Calculation of volumes per atom for crystals that contain nickel

In the table, calculated values of the volumes per atom are given for 20 crystals that contain nickel. The calculations were performed with VASP at the PBE level. The mean atomic mass is not a result of the calculations but follows directly from the chemical formula.

| crystal | mean atomic mass (u) | volume per atom (Å³) |
|---|---|---|
| Tm5In4Ni2 (Pbam) | 129.2 | 22.7 |
| TbNi4C (P6/mmm) | 67.6 | 12.2 |
| Nb3Ni20B6 (Fm-3m) | 52.3 | 10.2 |
| Ti4Ni2PdPtSi4 (Pm) | 60.2 | 14.1 |
| NiCu (P3m1) | 61.1 | 11.4 |
| Er4NiBiSb8 (C2/m) | 136.5 | 26.3 |
| Sc6Ni16Os7 (Fm-3m) | 87.6 | 14.1 |
| CoNi3Si2 (P-3m1) | 48.5 | 10.9 |
| Ti3Ni3SiGe2 (P-62m) | 54.8 | 13.7 |
| PrGa9Ni3 (R32) | 72.7 | 16.7 |
| Tb2TmGa8Ni3 (Immm) | 87.2 | 17.2 |
| Pr3Ni13B2 (P6/mmm) | 67.1 | 13.3 |
| La2InFeNi (Pbam) | 101.4 | 23.5 |
| NiIr (Pmmm) | 125.5 | 12.9 |
| CoNiRuSi6 (P3m1) | 43.0 | 13.8 |
| ZrHf3Ni7Ge6 (R-3m) | 86.7 | 14.6 |
| In9Ni2Cu9 (P2/m) | 86.1 | 17.0 |
| TmNiSn4 (Cmmm) | 117.1 | 23.3 |
| V6Ni6C (Fd-3m) | 51.5 | 11.6 |
| Ni2W3 (I4/mmm) | 133.8 | 14.0 |

The extremes of the volume per atom are given by Er4NiBiSb8 with 26.3 Å³ at the upper end and by Nb3Ni20B6 with 10.2 Å³ at the lower end. A tendency is observed for the mean atomic mass to be higher where the volume per atom is larger.

Not every pair fits. For PrGa9Ni3 the volume per atom is 16.7 Å³ and the mean atomic mass is 72.7 u. For NiIr they are 12.9 Å³ and 125.5 u. The mean atomic mass of PrGa9Ni3 is lower, although its volume per atom is larger. A further exception is observed for Tb2TmGa8Ni3 and Ni2W3: the volume per atom of Tb2TmGa8Ni3 is larger (17.2 Å³ against 14.0 Å³), but its mean atomic mass is lower than that of Ni2W3 (87.2 u against 133.8 u). For the 3 entries that contain indium, the volume per atom averages 21.1 Å³. The remaining entries average 14.7 Å³.